Listed: minimum direct gaps of 9 crystals that contain zirconium, computed with GLLB-SC in GPAW. The crystal structures had been relaxed with a different method, PBE, before these calculations. The mean atomic mass is given by the chemical formula alone and was not calculated.

```
crystal                mean atomic mass (u)  minimum direct gap (eV)
ZrSiO4 (I-4m2)                         30.6                    6.108
ZrO2 (P4_2/nmc)                        41.1                    7.259
ZrO2 (rutile)                          41.1                    6.614
BaCaZr2O6 (Imm2)                       45.6                    6.760
ZrHf2TiO8 (Cm)                         52.0                    3.963
ZrHfO4 (P2_1/m)                        55.6                    7.423
ZrHfO4 (I4_1/a)                        55.6                    7.452
ZrHf3O8 (Amm2)                         62.9                    7.725
ZrPtSi (half-Heusler)                 104.8                    2.341
```

No consistent trend links the mean atomic mass to the minimum direct gap across these crystals. ZrHf3O8 has the largest minimum direct gap in the table, at 7.725 eV. ZrPtSi has the smallest, at 2.341 eV.